We calculated the mean nearest-neighbour distance and minimum direct gap of 9 crystals of three elements with PBEsol in the unnamed plane-wave code and give the results in the table.

<table>
<tr><th>crystal</th><th>mean nearest-neighbour distance (Å)</th><th>minimum direct gap (eV)</th></tr>
<tr><td>Hf3GeO8 (P312)</td><td>1.8537</td><td>4.6</td></tr>
<tr><td>TaAlO4 (I4_1/amd)</td><td>1.7789</td><td>4.0</td></tr>
<tr><td>Si3SnO8 (P-4m2)</td><td>1.6343</td><td>3.6</td></tr>
<tr><td>TaSbO5 (I4mm)</td><td>1.8980</td><td>2.0</td></tr>
<tr><td>Zn2CdS3 (Imm2)</td><td>2.3501</td><td>1.6</td></tr>
<tr><td>ZnIn2S4 (spinel)</td><td>2.4314</td><td>1.4</td></tr>
<tr><td>Zn3CdTe4 (P-4m2)</td><td>2.6539</td><td>1.0</td></tr>
<tr><td>ZnRh2O4 (spinel)</td><td>2.0056</td><td>0.9</td></tr>
<tr><td>Ga3As2P (Cmc2_1)</td><td>2.3851</td><td>0.8</td></tr>
</table>

As a tendency, the crystals with the larger mean nearest-neighbour distances are those with the smaller minimum direct gaps, with some exceptions. Hf3GeO8 and Si3SnO8 go the other way. Although the mean nearest-neighbour distance of Hf3GeO8 is larger (1.8537 Å versus 1.6343 Å), its minimum direct gap of 4.6 eV is larger than the 3.6 eV found for Si3SnO8. No crystal here has a mean nearest-neighbour distance above that of Zn3CdTe4, which is 2.6539 Å, and none has one below that of Si3SnO8, which is 1.6343 Å.